**Crystals that contain platinum compared by transverse speed of sound, formation energy, Young's modulus and longitudinal speed of sound**

Here we collect calculated values of the transverse speed of sound, formation energy, Young's modulus and longitudinal speed of sound for 10 crystals that contain platinum. Every value comes from SevenNet-l3i5 calculations run in SevenNet 0.13.0.

| crystal | transverse speed of sound (km/s) | formation energy (eV/atom) | Young's modulus (GPa) | longitudinal speed of sound (km/s) |
|---|---|---|---|---|
| La9Pd4Pt2 (P1) | 0.79 | -0.785 | 15 | 2.6 |
| NiPtRu2Si8 (R3m) | 1.71 | -0.419 | 54 | 5.3 |
| ZrPtGe (half-Heusler) | 1.88 | -1.009 | 97 | 4.4 |
| Fe9CoPt2 (C2/m) | 1.88 | -0.136 | 102 | 4.6 |
| Nb6InPt (P-4m2) | 2.13 | -0.197 | 124 | 4.9 |
| Cu2PdPt (C2/m) | 2.10 | -0.117 | 154 | 4.4 |
| Fe2Co3Pt3 (P4mm) | 2.33 | -0.140 | 207 | 4.8 |
| CoNi6Pt (P4/mmm) | 2.73 | -0.015 | 219 | 5.6 |
| CoNiPt4 (P4/mmm) | 2.17 | -0.072 | 225 | 4.3 |
| PtRhRu2 (I4/mmm) | 2.51 | 0.043 | 245 | 5.3 |

The formation energy ranges from -1.009 eV/atom for ZrPtGe up to 0.043 eV/atom for PtRhRu2. There is a tendency, rather than a strict rule, for a higher formation energy to accompany a higher Young's modulus. One case running against this is La9Pd4Pt2, whose formation energy (-0.785 eV/atom) exceeds that of ZrPtGe (-1.009 eV/atom) while its Young's modulus (15 GPa) is lower than that of ZrPtGe (97 GPa).